### Computed elastic constant C11, bulk modulus and Young's modulus: crystals of space group R-3m

For this exercise we took 16 crystals of space group R-3m and calculated their elastic constant C11, bulk modulus and Young's modulus with PET-OMat-S, using UPET. The results are in the table.

```
crystal	C11 (GPa)	bulk modulus (GPa)	Young's modulus (GPa)
Sn6BiAs3	46.71	34	12.29
Cs4Ni3HgF12	63.54	43	43.26
AlGaAg	79.32	59	27.36
Bi2TeSe	86.33	47	40.93
MnNiTe2	92.39	54	69.56
Ni3Pb2	148.33	94	96.06
FePtSi4	203.31	153	125.68
Al3Co2Ni2	210.20	139	163.96
PdPtSi4	223.40	139	84.30
Nb7Fe6	255.25	156	148.23
AlAgO2	282.34	151	175.02
Co2Ni2Pd	324.00	176	227.59
TaWN	373.70	272	194.61
Nb2W3Mo3	376.60	249	264.58
Zr5C2N3	420.44	229	358.30
Ti4MoN5	447.72	285	345.18
```

The highest Young's modulus in the table belonged to Zr5C2N3, with 358.30 GPa, and the lowest to Sn6BiAs3, with 12.29 GPa. The Young's modulus and the elastic constant C11 tended to move together. Crystals whose Young's modulus was higher mostly had an elastic constant C11 that was higher. The trend did not hold for every pair. FePtSi4 had the higher Young's modulus (125.68 GPa against 84.30 GPa), yet its elastic constant C11 (203.31 GPa) was lower than that of PdPtSi4 (223.40 GPa).